Here are 11 crystals of two elements. The columns show Young's modulus, elastic constant C11 and elastic constant C12. These are calculated values. The method is MS2, and the program is GPAW.

| crystal | structure | Young's modulus (GPa) | C11 (GPa) | C12 (GPa) |
|---|---|---|---|---|
| BAs | wurtzite | 317 | 350.2 | 60.45 |
| GaAs | zinc blende | 111 | 115.6 | 53.53 |
| TaC | rock salt | 568 | 785.8 | 129.88 |
| Mg2Sn | antifluorite | 66 | 74.1 | 29.93 |
| Mg2Ge | antifluorite | 108 | 117.0 | 24.10 |
| NbMo | CsCl type | 230 | 395.3 | 141.92 |
| InAs | zinc blende | 71 | 81.6 | 45.69 |
| LaS | rock salt | 108 | 210.8 | 24.41 |
| NiO | rock salt | 233 | 383.9 | 131.15 |
| ZnO | rock salt | 191 | 268.3 | 152.93 |
| PbSe | rock salt | 75 | 134.7 | 11.35 |

Among these crystals, ZnO has the highest elastic constant C12. PbSe has the lowest one. Compare the Young's modulus with the elastic constant C12. Crystals with a higher Young's modulus mostly have a higher elastic constant C12 too. This is a tendency, not a rule. Not every pair fits. BAs has the higher Young's modulus, 317 GPa compared with 191 GPa for ZnO. Its elastic constant C12, 60.45 GPa, is lower than the 152.93 GPa of ZnO.